Calculated formation energy, density and mean nearest-neighbour distance for crystals of space group Cccm

The table lists formation energy, density and mean nearest-neighbour distance for 15 crystals of space group Cccm. We compute every value with PBEsol, running VASP.

| crystal | formation energy (eV/atom) | density (g/cm³) | mean nearest-neighbour distance (Å) |
|---|---|---|---|
| CaGa2Te4 | -0.663 | 5.41 | 2.73 |
| Al4AuPt | -0.478 | 8.35 | 2.64 |
| LiAl4Au | -0.189 | 5.37 | 2.60 |
| HfFeNiSi2 | -0.778 | 8.79 | 2.34 |
| YSc2InN4 | -1.423 | 5.88 | 2.26 |
| Zr2HfTiN4 | -1.940 | 8.69 | 2.20 |
| Al4AuPd | -0.417 | 6.91 | 2.64 |
| HfNiRuSi2 | -0.786 | 9.23 | 2.39 |
| CuS | -0.156 | 4.54 | 2.27 |
| Al4NiAu | -0.369 | 6.57 | 2.55 |
| Al4AgAu | -0.131 | 6.65 | 2.66 |
| Hf4CN2 | -1.433 | 13.49 | 2.22 |
| YSc2AlN4 | -1.666 | 4.75 | 2.19 |
| SrGa2Te4 | -0.718 | 5.48 | 2.74 |
| HfNiIrSi2 | -0.850 | 11.33 | 2.39 |

Formation energy and mean nearest-neighbour distance tend to move together here: a higher formation energy usually comes with a larger mean nearest-neighbour distance. One exception shows up with CuS and SrGa2Te4: CuS has the higher formation energy (-0.156 eV/atom against -0.718 eV/atom), and still its mean nearest-neighbour distance is smaller, 2.27 Å against 2.74 Å. Of all these crystals, YSc2AlN4 shows the smallest mean nearest-neighbour distance at 2.19 Å, while SrGa2Te4 reaches 2.74 Å, the largest mean nearest-neighbour distance here.